**Calculated density of states near the Fermi level and defect formation energy for a set of point defects in crystals that contain carbon**

For 10 point defects in crystals that contain carbon, the density of states near the Fermi level and defect formation energy given below were computed with VASP 6.6.1 at the PBEsol level.

```json
[
  {"crystal": "Si7C", "crystal structure": "P-4m2", "defect": "C vacancy, cell of 31 atoms", "DOS within 0.4 eV of the Fermi level (states/eV per atom)": 0.115, "defect formation energy (eV)": 0.446},
  {"crystal": "Si4Ge2SnC3", "crystal structure": "P3m1", "defect": "Ge-on-C antisite (site 2 of 3), cell of 30 atoms", "DOS within 0.4 eV of the Fermi level (states/eV per atom)": 0.156, "defect formation energy (eV)": -0.431},
  {"crystal": "Si2GeC", "crystal structure": "P-4m2", "defect": "C-on-Ge antisite, cell of 32 atoms", "DOS within 0.4 eV of the Fermi level (states/eV per atom)": 0.168, "defect formation energy (eV)": -0.698},
  {"crystal": "Hf2TiC3", "crystal structure": "P-3m1", "defect": "N interstitial, cell of 25 atoms", "DOS within 0.4 eV of the Fermi level (states/eV per atom)": 0.203, "defect formation energy (eV)": 3.117},
  {"crystal": "HfNbC2", "crystal structure": "P4/mmm", "defect": "C vacancy (next to 4 Hf and 2 Nb), cell of 31 atoms", "DOS within 0.4 eV of the Fermi level (states/eV per atom)": 0.283, "defect formation energy (eV)": 1.087},
  {"crystal": "Zr6AlSiC4", "crystal structure": "P-6m2", "defect": "Zr vacancy (site 2 of 3), cell of 35 atoms", "DOS within 0.4 eV of the Fermi level (states/eV per atom)": 0.305, "defect formation energy (eV)": 5.522},
  {"crystal": "WSiC2", "crystal structure": "P3m1", "defect": "Li interstitial, cell of 33 atoms", "DOS within 0.4 eV of the Fermi level (states/eV per atom)": 0.324, "defect formation energy (eV)": 0.769},
  {"crystal": "Zr2SiC", "crystal structure": "Pmc2_1", "defect": "Si interstitial, cell of 33 atoms", "DOS within 0.4 eV of the Fermi level (states/eV per atom)": 0.382, "defect formation energy (eV)": 2.038},
  {"crystal": "Nb3WC4", "crystal structure": "Pm-3m", "defect": "W-on-Nb antisite, cell of 32 atoms", "DOS within 0.4 eV of the Fermi level (states/eV per atom)": 0.407, "defect formation energy (eV)": 1.673},
  {"crystal": "Nb2CN", "crystal structure": "P3m1", "defect": "N-on-C antisite, cell of 36 atoms", "DOS within 0.4 eV of the Fermi level (states/eV per atom)": 0.599, "defect formation energy (eV)": -2.138}
]
```

For the crystals listed, the defect formation energy shows no evident dependence on the density of states near the Fermi level. Crystals that contain niobium, 3 in number, show a mean density of states near the Fermi level of 0.430 states/eV per atom, whereas the others show a mean of 0.236 states/eV per atom.

Each defect is taken to be neutral, and its energy is defined relative to the pure elements with which atoms are exchanged.